# On the density, effective electron mass, minimum direct gap and volume per atom of crystals of three elements

Using GPAW with PW91, the density, effective electron mass, minimum direct gap and volume per atom were computed for 11 crystals of three elements. The table below summarises the results.

```
crystal,structure,density (g/cm³),electron mass (mₑ),minimum direct gap (eV),volume per atom (Å³)
HfSiO4,Cmmm,7.2,0.516,1.799,10.45
ZrSiC2,P6_3mc,4.4,0.235,0.737,13.46
BaSnO3,cubic perovskite,7.0,0.135,1.031,14.49
BaZrO3,cubic perovskite,6.1,0.500,3.404,15.02
GaBP2,P-4m2,3.7,0.346,0.320,16.13
LiCuCl2,R-3m,3.4,0.384,1.986,17.08
LaH2F,P6/mmm,3.8,1.919,2.479,17.63
BaSrF4,R-3m,4.5,0.502,6.684,18.52
Zr3HfS8,P-4m2,4.7,0.196,0.860,20.69
Ga4As3P,Pc,4.8,0.027,0.401,23.19
CsPbBr3,cubic perovskite,4.5,0.221,1.717,43.18
```

The largest minimum direct gap in the table was that of BaSrF4 (6.684 eV), and the smallest was that of GaBP2 (0.320 eV). The table showed a tendency for the effective electron mass to be larger in crystals where the minimum direct gap was larger. Compared with GaBP2, BaSnO3 had a larger minimum direct gap, 1.031 eV against 0.320 eV, and yet a smaller effective electron mass, 0.135 mₑ against 0.346 mₑ, contrary to the tendency. BaZrO3 and HfSiO4 formed another exception. Even though BaZrO3 showed a larger minimum direct gap than HfSiO4 (3.404 eV and 1.799 eV), the effective electron mass calculated for BaZrO3, 0.500 mₑ, was smaller than the 0.516 mₑ calculated for HfSiO4. A mean minimum direct gap of 3.706 eV was found for the 3 crystals that contain barium, against 1.287 eV for the rest.